### Distance to the site's neighbours, change in volume per atom and maximum gap near the Fermi level of point defects in crystals that contain oxygen from calculation

Collected here are the distance to the site's neighbours, change in volume per atom and maximum gap near the Fermi level of 12 point defects in crystals that contain oxygen. None of the values is taken from experiment, since each was obtained in a PBEsol calculation with the unnamed plane-wave code.

```
crystal	crystal structure	defect	mean distance to neighbours (Å)	change in volume (%)	max. gap near the Fermi level (eV)
SiO2	rutile	12.5% Se	1.964	5.8	3.091
MoBi6O12	R-3	S-doped, cell of 38 atoms	2.579	4.7	1.610
LiNbO3	R3c	P-doped, cell of 40 atoms	2.424	4.0	1.085
ZnMoO4	P2/c	In-doped, cell of 24 atoms	2.154	2.7	2.249
InO	I4/mmm	5.56% Pb	2.277	2.1	0.230
Zn2BiSbO6	R-3	F-doped, cell of 30 atoms	2.236	2.1	1.382
LaCuO2	R-3m	12.5% Cd	2.112	1.5	1.466
YCuO2	R-3m	P-doped, cell of 52 atoms	2.004	1.5	1.823
SrTi2PbO6	Pmm2	Sn-doped, cell of 40 atoms	2.043	1.5	2.305
NbAlO4	C2/m	16.7% Ga	1.975	1.0	3.570
La2O3	C2/m	N-doped, −4.5% biaxial strain in the (11-20) plane, cell of 25 atoms	2.860	0.7	2.206
LaYTa2O8	C2	Nb-doped, cell of 48 atoms	1.896	0.0	3.828
```

- The maximum gap near the Fermi level spans a range from 0.230 eV for InO with 5.56% Pb up to 3.828 eV for Nb-doped LaYTa2O8.
- Crystals with a larger maximum gap near the Fermi level tend to have a smaller distance to the site's neighbours, although the trend is not strict.
- Not all crystals follow the trend, as N-doped La2O3 and F-doped Zn2BiSbO6 show. The maximum gap near the Fermi level is larger for N-doped La2O3 (2.206 eV versus 1.382 eV), but the distance to the site's neighbours of N-doped La2O3, 2.860 Å, is larger than that of F-doped Zn2BiSbO6, 2.236 Å.
- For In-doped ZnMoO4 the maximum gap near the Fermi level is 2.249 eV and for N-doped La2O3 it is 2.206 eV, so the two hardly differ, yet the distance to the site's neighbours amounts to 2.154 Å in the first case and 2.860 Å in the second.